Films with (100) faces that contain cobalt and their calculated net spin moment per atom and work function

Calculated net spin moment per atom and work function for 14 films with (100) faces that contain cobalt are given in the table. The calculations used PBE as implemented in VASP 6.6.1.

```
crystal         crystal structure                    film  net moment per atom (μB)  work function (eV)
CaCo2As2(100)              I4/mmm                   8.0 Å                       0.0                 4.2
ZrCoH3(100)                  Cmcm                   5.3 Å                       0.1                 3.6
CdCoCu4O6(100)                  –  8 Å, Cd at the surface                       0.2                 4.6
FeCoB2(100)                Pmn2_1                   9.0 Å                       0.3                 5.0
Nb3Co8(100)                  C2/m                  12.0 Å                       0.5                 4.3
MnCoB2(100)                Pmn2_1                   9.1 Å                       0.5                 4.9
CoIrRu(100)                  Imm2                   6.7 Å                       0.5                 4.6
Co2Si(100)                   Pnma                   4.9 Å                       0.7                 4.6
AlCo2Ni(100)               I4/mmm                   3.6 Å                       0.9                 4.5
CoPd(100)                    C2/m                   8.7 Å                       1.1                 4.9
Co6Pd(100)                   C2/m                   8.4 Å                       1.5                 4.6
Fe2CoNi(100)                 Imm2                   6.2 Å                       2.0                 4.2
Fe2Co3Ru(100)                   –  8 Å, Ru at the surface                       2.1                 4.3
FeCo(100)                       –  8 Å, Fe at the surface                       2.2                 4.0
```

CaCo2As2(100) shows the smallest net spin moment per atom (0.0 μB), and FeCo(100) the largest (2.2 μB). I see no clear relation between the work function and the net spin moment per atom in this table. Averaged over the 4 crystals that contain iron, the net spin moment per atom is 1.7 μB. For the rest of the table the mean is 0.6 μB.